The table lists change in volume per atom, substitution energy and distance to the site's neighbours for 11 point defects in crystals that contain phosphorus, calculated with r2SCAN in VASP 6.6.1.

```
crystal   crystal structure                      defect  change in volume (%)  substitution energy (eV)  mean distance to neighbours (Å)
Y2PF3                  Cmmm   C-doped, cell of 24 atoms                  −3.9                      3.57                           2.5474
CdSnP2                I-42d  Ag-doped, cell of 32 atoms                  −0.8                      1.33                           2.4920
TaP                  I4_1md   V-doped, cell of 36 atoms                  −0.7                      0.52                           2.4758
KSrNbPO6              F-43m  Sc-doped, cell of 40 atoms                   0.2                     −5.00                           2.1179
ZrOsP                 P-62m   S-doped, cell of 27 atoms                   0.3                      1.22                           2.5846
Al2PN                  R-3m   S-doped, cell of 28 atoms                   0.5                     −0.89                           2.4366
CaZn2P2               P-3m1  Ge-doped, cell of 30 atoms                   0.7                      1.85                           2.4774
LiMgP          half-Heusler  Si-doped, cell of 48 atoms                   1.0                      3.28                           2.6160
Y2PCl3               P4/mmm  Ge-doped, cell of 24 atoms                   1.4                      1.59                           2.9196
In2AsP                   Cm   S-doped, cell of 24 atoms                   1.5                      0.03                           2.6664
Na3P               P6_3/mmc  Ge-doped, cell of 24 atoms                   3.0                      2.05                           3.1247
```

Of all entries, Ge-doped Na3P reaches the largest change in volume per atom (3.0 %), while C-doped Y2PF3 has the smallest (−3.9 %). Crystals with a larger change in volume per atom mostly have a larger distance to the site's neighbours as well. Counterexample: S-doped Al2PN, change in volume per atom 0.5 %, distance to the site's neighbours 2.4366 Å, against C-doped Y2PF3, change in volume per atom −3.9 %, distance to the site's neighbours 2.5474 Å. The change in volume per atom is larger for S-doped Al2PN, the distance to the site's neighbours smaller.

All defects are taken as neutral, and the energies refer to atoms exchanged with the pure elements.